For 12 crystals that contain oxygen, the elastic constant C11 and longitudinal speed of sound were calculated with PBEsol, using the unnamed code, and are listed in the table.

| crystal | structure | C11 (GPa) | longitudinal speed of sound (km/s) |
|---|---|---|---|
| Na2TaNbO6 | P4/mmm | 453.46 | 7.9 |
| BaNaTi2O6 | P4/mmm | 299.91 | 7.9 |
| SrCaZr2O6 | Fm-3m | 347.97 | 7.7 |
| Sr3Zr2RuO9 | P-3m1 | 287.78 | 7.1 |
| CaLa2SiO6 | R-3 | 251.00 | 6.2 |
| CaZnO2 | P3m1 | 136.50 | 5.8 |
| CdSnO3 | R32 | 242.58 | 5.5 |
| CaBiAsO6 | P312 | 231.03 | 5.3 |
| Gd2O3 | P-4m2 | 189.19 | 4.8 |
| Sr2MnPbO6 | P-3m1 | 111.87 | 4.1 |
| Th2SbIO2 | P4mm | 156.87 | 4.0 |
| Th2BiIO2 | P4mm | 146.00 | 3.6 |

On the whole, the elastic constant C11 and the longitudinal speed of sound rise together: a higher elastic constant C11 mostly goes with a higher longitudinal speed of sound. Compare Gd2O3 with CaZnO2: the elastic constant C11 is 189.19 GPa for Gd2O3 and 136.50 GPa for CaZnO2, so Gd2O3 has the higher elastic constant C11. Its longitudinal speed of sound, however, is lower, 4.8 km/s against 5.8 km/s. A further case is Th2BiIO2 compared with Sr2MnPbO6. Although Th2BiIO2 has the higher elastic constant C11 (146.00 GPa versus 111.87 GPa), its longitudinal speed of sound is lower, at 3.6 km/s versus 4.1 km/s.